The outward shift of the neighbours, defect formation energy and maximum shift of a host atom of 7 point defects in crystals that contain oxygen were calculated with PET-MAD-S 1.6+D3(BJ) in UPET, and the results are collected in the following table.

| crystal | crystal structure | defect | mean outward shift of neighbours (Å) | defect formation energy (eV) | max. shift of a host atom (Å) |
|---|---|---|---|---|---|
| HfTiO4 | I-4m2 | Ti-on-Hf antisite, −1.6% biaxial strain in the (001) plane, cell of 30 atoms | -0.09 | 1.07 | 0.11 |
| SnO2 | P4_2/mnm | O vacancy, cell of 23 atoms | -0.11 | 2.42 | 0.12 |
| LuY2ScO6 | R3 | Sc-on-Y antisite (site 1 of 2), cell of 30 atoms | -0.12 | 0.18 | 0.15 |
| InCu7O4 | C2/m | Cu vacancy (site 4 of 4), cell of 23 atoms | -0.04 | 0.27 | 0.15 |
| ZrTiPb2O6 | P4mm | Ti-on-Pb antisite, cell of 30 atoms | -0.14 | -0.82 | 0.25 |
| Ga2Si2O7 | C2/m | Si-on-Ga antisite, cell of 33 atoms | -0.23 | -1.24 | 0.69 |
| MgMoH2O5 | P-1 | Mg vacancy, cell of 35 atoms | -0.05 | 9.11 | 2.41 |

The defect formation energy and the outward shift of the neighbours tend to rise together: where the defect formation energy is higher, the outward shift of the neighbours is usually larger too. The O vacancy in SnO2 and the Cu vacancy in InCu7O4 go against this tendency. The O vacancy in SnO2 has the higher defect formation energy (2.42 eV against 0.27 eV), yet its outward shift of the neighbours is smaller: -0.11 Å against -0.04 Å. The defect formation energy is highest for the Mg vacancy in MgMoH2O5, at 9.11 eV, and lowest for the Si-on-Ga antisite in Ga2Si2O7, at -1.24 eV. All defects considered here are neutral, and their energies are given for atoms exchanged with the pure elements.